The minimum direct gap and electron affinity of films with (11-20) faces

For 15 films with (11-20) faces, the following table gives the minimum direct gap and electron affinity as calculated with vdW-DF-cx in SIESTA. All calculations start from crystal structures relaxed with PBEsol.

| crystal | crystal structure | film | minimum direct gap (eV) | electron affinity (eV) |
|---|---|---|---|---|
| Y2SO2(11-20) | P-3m1 | 7.5 Å | 2.62 | 1.8 |
| LiNbO3(11-20) | R3c | 5.1 Å | 3.49 | 2.8 |
| CdPbSeS(11-20) | R3m | 4.1 Å | 2.27 | 3.2 |
| MgS2(11-20) | R-3m | 5.9 Å | 1.41 | 3.6 |
| LiAlS2(11-20) | R3m | 11.3 Å | 2.46 | 3.7 |
| Ga2BiAs(11-20) | R3m | 8.5 Å | 0.71 | 3.7 |
| Mg3P2(11-20) | P-3m1 | 6.2 Å | 0.75 | 3.8 |
| SnPbSeS(11-20) | R3m | 6.3 Å | 0.70 | 3.9 |
| Al2Ga3SbAs4(11-20) | R3m | 8.2 Å | 1.32 | 4.0 |
| AlGa4P5(11-20) | R3m | 7.7 Å | 1.59 | 4.1 |
| InN(11-20) | wurtzite | 3.5 Å | 1.50 | 4.1 |
| Al2AsP(11-20) | R3m | 11.8 Å | 1.47 | 4.3 |
| In5SbP4(11-20) | R3m | 6.4 Å | 0.53 | 4.5 |
| InAgO2(11-20) | R-3m | 9.9 Å | 0.49 | 4.6 |
| Al3As2P(11-20) | P3m1 | 5.9 Å | 0.39 | 5.0 |

As a rule of thumb, the electron affinity tends to be smaller where the minimum direct gap is larger. There are exceptions. AlGa4P5(11-20) goes against this: its minimum direct gap is larger than that of Ga2BiAs(11-20) (1.59 eV against 0.71 eV), yet its electron affinity is larger (4.1 eV against 3.7 eV).

On average, the minimum direct gap is 2.20 eV for the 3 crystals that contain oxygen and 1.26 eV for the rest. The minimum direct gap ranges from 0.39 eV for Al3As2P(11-20) up to 3.49 eV for LiNbO3(11-20).